### Volume per atom, density and formation energy for a set of crystals of space group Cm

For 10 crystals of space group Cm, the volume per atom, density and formation energy were calculated with PET-MAD-S 1.6, using UPET 0.3.1. The values are collected below. The mean atomic mass is not a calculated result. It follows directly from the formula.

```
crystal	volume per atom (Å³)	density (g/cm³)	formation energy (eV/atom)	mean atomic mass (u)
GaInAs2	25.6	5.4	-0.3851	83.6
GeSnSe2	26.0	5.6	-0.2820	87.3
In4Sb3As	33.2	5.6	-0.2606	112.4
YSc2Ga3N6	11.2	5.8	-1.0862	39.3
Ga4AsN3	13.8	5.9	-0.3050	49.5
Zn5HgTe6	29.6	6.1	-0.5277	107.8
Zn3HgSe4	24.4	6.1	-0.6947	89.1
GaIn2BiSb2	33.9	6.1	-0.1687	125.3
SrHfAs6	22.6	6.6	-0.4262	89.5
TaNb2N3	10.9	10.4	-1.3694	68.1
```

No crystal here has a formation energy above that of GaIn2BiSb2, which is −0.1687 eV/atom, and none has one below that of TaNb2N3, which is −1.3694 eV/atom. The volume per atom and the formation energy tend to go together. A larger volume per atom usually comes with a higher formation energy. Compare Zn5HgTe6 and Ga4AsN3: the volume per atom is 29.6 Å³ for Zn5HgTe6 and 13.8 Å³ for Ga4AsN3, while the formation energy is −0.5277 eV/atom and −0.3050 eV/atom. So here the larger volume per atom goes with the lower formation energy.